Calculated minimum optical phonon frequency, volume per atom and maximum zone-centre phonon frequency without LO shift of crystals of space group P-6m2

In a series of UPET calculations with PET-MAD-S 1.6, the minimum optical phonon frequency, volume per atom and maximum zone-centre phonon frequency without LO shift were determined for 11 crystals of space group P-6m2, and the table summarizes the outcome.

| crystal | min. optical phonon at Γ (cm⁻¹) | volume per atom (Å³) | max. phonon at Γ, no LO shift (cm⁻¹) |
|---|---|---|---|
| NbVCN | 192.6 | 11.714 | 704 |
| W2SiB | 156.6 | 13.022 | 697 |
| NbW2CN2 | 119.7 | 10.527 | 549 |
| InAg2Sb | 60.6 | 23.162 | 185 |
| Na2Be2SbAs | 55.7 | 20.933 | 604 |
| InTl3C3 | 36.4 | 19.998 | 569 |
| In7Sb | -36.2 | 26.558 | 109 |
| BiSbSe4 | -40.3 | 26.751 | 194 |
| Hg2AsF | -43.7 | 23.375 | 216 |
| Na6CS | -115.5 | 20.960 | 333 |
| Na2InBC2 | -179.1 | 14.676 | 829 |

Within the table, BiSbSe4 has the largest volume per atom, at 26.751 Å³, while NbW2CN2 has the smallest, at 10.527 Å³. Crystals with a larger volume per atom tend to have a lower maximum zone-centre phonon frequency without LO shift, although the trend is not strict.

Not all crystals follow the trend, as Na2InBC2 and NbW2CN2 show. The volume per atom is larger for Na2InBC2 (14.676 Å³ versus 10.527 Å³), but the maximum zone-centre phonon frequency without LO shift of Na2InBC2, 829 cm⁻¹, is higher than that of NbW2CN2, 549 cm⁻¹. Averaged over the 4 crystals that contain antimony, the volume per atom comes to 24.351 Å³, compared with 16.325 Å³ for the others. The phonon frequencies are listed in the table below, and any negative value in it is to be read as an imaginary frequency. An imaginary frequency indicates that the structure, as computed, is not stable in this form.